### Maximum shift of a host atom, density of states near the Fermi level, outward shift of the neighbours and defect formation energy of point defects in crystals that contain calcium

The rows hold 12 point defects in crystals that contain calcium. Their maximum shift of a host atom, density of states near the Fermi level, outward shift of the neighbours and defect formation energy are calculated values, obtained with PBEsol in VASP.

```
crystal     crystal structure                                                                 defect  max. shift of a host atom (Å)  DOS within 0.4 eV of the Fermi level (states/eV per atom)  mean outward shift of neighbours (Å)  defect formation energy (eV)
CaScPt4                 F-43m                                    Ca-on-Sc antisite, cell of 24 atoms                          0.046                                                      0.666                                  0.03                           0.0
CaYPS                    Pmmm  Ca vacancy, −1.6% biaxial strain in the (100) plane, cell of 31 atoms                          0.050                                                      0.227                                  0.01                           5.7
CaRh2B2                  Fddd                                           Ca vacancy, cell of 29 atoms                          0.068                                                      0.219                                  0.01                           3.6
CaRh2             cubic Laves                                           Rh vacancy, cell of 23 atoms                          0.075                                                      1.019                                  0.04                           0.9
CaMgNi4                 F-43m                                    Ni-on-Mg antisite, cell of 24 atoms                          0.092                                                      1.095                                 -0.03                           1.5
Ca2GaSn                  Amm2                                           Ga vacancy, cell of 27 atoms                          0.108                                                      0.441                                 -0.08                           1.4
CaAl2             cubic Laves                                    Al-on-Ca antisite, cell of 24 atoms                          0.110                                                      0.509                                 -0.02                           0.6
CaTiB4C4                 P4/m                                      B-on-C antisite, cell of 40 atoms                          0.133                                                      0.185                                  0.06                           1.1
CaPd2As2               I4/mmm                                           Pd vacancy, cell of 24 atoms                          0.158                                                      0.424                                 -0.14                           0.7
Sr2CaTa3O9             P4/mmm                              O vacancy (site 1 of 4), cell of 29 atoms                          0.164                                                      0.274                                 -0.16                           6.1
CaMg14Mn                 Amm2                             Mg vacancy (site 6 of 7), cell of 31 atoms                          0.313                                                      0.521                                 -0.03                           0.7
CaSi2                    R-3m                             Si vacancy (site 1 of 2), cell of 23 atoms                          0.465                                                      0.264                                 -0.43                           0.2
```

The Si vacancy in CaSi2 has the largest maximum shift of a host atom in the table, 0.465 Å. The Ca-on-Sc antisite in CaScPt4 has the smallest maximum shift of a host atom, 0.046 Å. Where the outward shift of the neighbours is larger, the maximum shift of a host atom is mostly smaller.

Compare the B-on-C antisite in CaTiB4C4 with the Ca vacancy in CaYPS. The outward shift of the neighbours is 0.06 Å for the B-on-C antisite in CaTiB4C4 and 0.01 Å for the Ca vacancy in CaYPS. The maximum shift of a host atom is 0.133 Å and 0.050 Å. So the B-on-C antisite in CaTiB4C4 has the larger outward shift of the neighbours and yet the larger maximum shift of a host atom. Here too the tendency fails. The outward shift of the neighbours of the Mg vacancy in CaMg14Mn (-0.03 Å) is larger than that of the Pd vacancy in CaPd2As2 (-0.14 Å), but the maximum shift of a host atom of the Mg vacancy in CaMg14Mn (0.313 Å) is larger than that of the Pd vacancy in CaPd2As2 (0.158 Å).

Neutral defects only. Each energy assumes atoms are exchanged with the pure elements.